### Results for films that contain phosphorus: surface energy and electron affinity

The table below lists the surface energy and electron affinity of 18 films that contain phosphorus, calculated with PBEsol in GPAW 26.7.0.

| crystal | crystal structure | film | surface energy (J/m²) | electron affinity (eV) |
|---|---|---|---|---|
| AlGa5P6(010) | Cm | 5.8 Å | 0.956 | 5.2 |
| Al3Sb2P(100) | Imm2 | 6.3 Å | 0.730 | 5.1 |
| TaPO5(100) | P4/nmm | 16.2 Å | 1.347 | 5.0 |
| AlGa2As2P(11-20) | P3m1 | 6.0 Å | 0.815 | 5.0 |
| AlGaSbP(11-20) | R3m | 6.1 Å | 0.717 | 4.9 |
| AlInP2(110) | I-42d | 6.0 Å | 0.895 | 4.9 |
| ZnSiP2(11-20) | P3m1 | 7.5 Å | 0.605 | 4.7 |
| In2PN(11-20) | R3m | 5.7 Å | 0.727 | 4.5 |
| GaP(110) | zinc blende | 9.7 Å | 0.874 | 4.5 |
| Al2InP3(100) | I-4m2 | 7.9 Å | 0.876 | 4.3 |
| AlIn2P3(100) | I-4m2 | 8.1 Å | 0.776 | 4.2 |
| In2AsP(110) | I-42d | 8.5 Å | 0.611 | 4.0 |
| Al2SbP(11-20) | P3m1 | 4.1 Å | 0.548 | 3.9 |
| Al3AsP2(11-20) | P3m1 | 3.9 Å | 0.750 | 3.8 |
| In3SbP2(100) | I-4m2 | 4.3 Å | 0.471 | 3.8 |
| Na4HgP2(11-20) | R-3m | 12.4 Å | 0.409 | 2.9 |
| Sr3P4(010) | Fdd2 | 12.9 Å | 0.601 | 2.4 |
| Li4PCl(11-20) | R-3m | 4.2 Å | 0.410 | 2.2 |

- There is a general tendency for the surface energy to be higher in crystals whose electron affinity is larger, with some departures.
- Compare Al3Sb2P(100) with Al2InP3(100). The electron affinity is 5.1 eV for Al3Sb2P(100) and 4.3 eV for Al2InP3(100), so it is larger for Al3Sb2P(100), yet the surface energy of Al3Sb2P(100), 0.730 J/m², is lower than the 0.876 J/m² of Al2InP3(100).
- The same departure from the tendency appears for ZnSiP2(11-20) and Al3AsP2(11-20). Although ZnSiP2(11-20) has the larger electron affinity of the two (4.7 eV versus 3.8 eV), its surface energy is lower: 0.605 J/m² against 0.750 J/m².
- A mean electron affinity of 4.9 eV is found for the 4 crystals that contain gallium, compared with 4.0 eV for the remainder.
- Al3Sb2P(100) and TaPO5(100) are practically equal in electron affinity (5.1 eV, 5.0 eV) yet differ clearly in surface energy (0.730 J/m², 1.347 J/m²).